Each row of the table is one of 12 crystals of space group P6_3mc that contain oxygen. The mean nearest-neighbour distance, minimum optical phonon frequency and maximum zone-centre phonon frequency without LO shift are given for each. The calculations used MACE-MPA-0 and were run in MACE.

```
crystal   mean nearest-neighbour distance (Å)  min. optical phonon at Γ (cm⁻¹)  max. phonon at Γ, no LO shift (cm⁻¹)
Zn2CuO3                                 1.982                             35.4                                469.42
MgCu6O4                                 2.000                           −107.9                                534.27
MgZn4O5                                 1.999                             33.0                                540.93
BaGeO3                                  2.104                             60.5                                627.54
AlInCO                                  2.008                             64.3                                661.33
ScAlCO                                  1.952                            113.8                                671.59
SiGe6O8                                 1.837                           −105.5                                816.26
Ca2GeO4                                 1.867                           −171.1                                912.82
HfGeO4                                  1.778                            −61.6                                915.48
ZrSiO4                                  1.693                             25.8                                979.95
GaPb3PO7                                1.825                           −165.2                               1023.29
Sr3GaPO7                                1.836                           −157.2                               1128.64
```

Now compare maximum zone-centre phonon frequency without LO shift and mean nearest-neighbour distance. Crystals with a higher maximum zone-centre phonon frequency without LO shift mostly have a smaller mean nearest-neighbour distance. This is a tendency, not a strict rule. Not every pair follows the trend. For BaGeO3 the maximum zone-centre phonon frequency without LO shift is 627.54 cm⁻¹ and the mean nearest-neighbour distance is 2.104 Å. For Zn2CuO3 they are 469.42 cm⁻¹ and 1.982 Å. So BaGeO3 has the higher maximum zone-centre phonon frequency without LO shift, but its mean nearest-neighbour distance is larger. Start with the extremes. Sr3GaPO7 has the highest maximum zone-centre phonon frequency without LO shift in the table, at 1128.64 cm⁻¹. Zn2CuO3 has the lowest, at 469.42 cm⁻¹. A word on signs. The table lists imaginary phonon frequencies as negative values. Any such value tells us that this form of the structure is not stable.